Computed mean nearest-neighbour distance and energy above the bulk for a set of single layers that contain chlorine

In the table, 10 single layers that contain chlorine are listed together with their mean nearest-neighbour distance and energy above the bulk, obtained from PET-OMAD-S+D3(BJ) calculations performed in UPET 0.3.1.

| crystal | mean nearest-neighbour distance (Å) | energy above the bulk (J/m²) |
|---|---|---|
| YCl3 | 2.619 | 0.2 |
| MgZnCl4 | 2.451 | 0.3 |
| ZrTiN2Cl2 | 2.207 | 0.5 |
| Zn2NCl | 2.028 | 0.5 |
| AlClO | 2.006 | 0.3 |
| ZrNCl | 2.312 | 0.4 |
| HfTi3N4Cl4 | 2.142 | 0.4 |
| YScCl6 | 2.493 | 0.2 |
| ZnCl2 | 2.264 | 0.3 |
| MgCl2 | 2.486 | 0.3 |

- The smallest mean nearest-neighbour distance was calculated for AlClO, 2.006 Å, whereas YCl3 reaches the largest mean nearest-neighbour distance in the set, 2.619 Å.
- An inverse relation between energy above the bulk and mean nearest-neighbour distance is observed: a higher energy above the bulk mostly goes with a smaller mean nearest-neighbour distance.
- A counterexample is ZrTiN2Cl2, whose energy above the bulk (0.5 J/m²) is higher than that of AlClO (0.3 J/m²) but whose mean nearest-neighbour distance (2.207 Å) is larger than the value for AlClO (2.006 Å).